## Computed effective hole mass and minimum direct gap of crystals that contain silicon

The table lists effective hole mass and minimum direct gap for 20 crystals that contain silicon. I calculated all values with PBE in VASP 6.6.1.

```
crystal             hole mass (mₑ)  minimum direct gap (eV)
Si5Ge6Sn (Cm)                0.101                     0.29
ZnSiSb2 (I-42d)              0.055                     0.31
ZrSiC2 (Cm)                  1.625                     0.35
SiSn (R3m)                   0.067                     0.35
WSiGeS6 (P2)                 0.724                     0.36
SiPbO4 (I4_1md)              1.756                     0.40
Si7Ge (Amm2)                 0.200                     0.66
V4Co4Si3Sn (P-43m)           1.728                     0.85
SiPbO3 (R32)                 0.517                     0.87
TiSiC2 (Cm)                  0.893                     1.02
BeSiAs2 (I-42d)              0.218                     1.07
HfSi2PbO8 (I-4m2)            2.493                     1.12
Si9C (I-4)                   0.329                     1.13
SiGe2PbS5 (Cm)               0.530                     1.17
Ti2SiN4 (I-42d)              1.263                     1.24
ZrHf2SiO8 (Pmm2)             1.485                     1.65
Hf2SiN4 (Cc)                 2.041                     2.45
Hf3Si3N8 (R3)                1.978                     2.77
HfSi2GeO8 (R3m)              1.786                     3.83
BaZrSi3O9 (P-6c2)            2.574                     4.78
```

- The minimum direct gap ranges from 0.29 eV for Si5Ge6Sn to 4.78 eV for BaZrSi3O9.
- The effective hole mass and the minimum direct gap tend to rise together in this table.
- ZrSiC2 and BeSiAs2 go against this. ZrSiC2 has the larger effective hole mass (1.625 mₑ against 0.218 mₑ), yet its minimum direct gap is smaller: 0.35 eV against 1.07 eV.
- I see one more departure in SiPbO4 and Si9C. Although SiPbO4 has the larger effective hole mass at 1.756 mₑ (Si9C: 0.329 mₑ), the minimum direct gap of SiPbO4 is smaller, at 0.40 eV compared with 1.13 eV for Si9C.
- The effective hole mass hardly differs between SiPbO4 (1.756 mₑ) and HfSi2GeO8 (1.786 mₑ). The minimum direct gap does: 0.40 eV against 3.83 eV.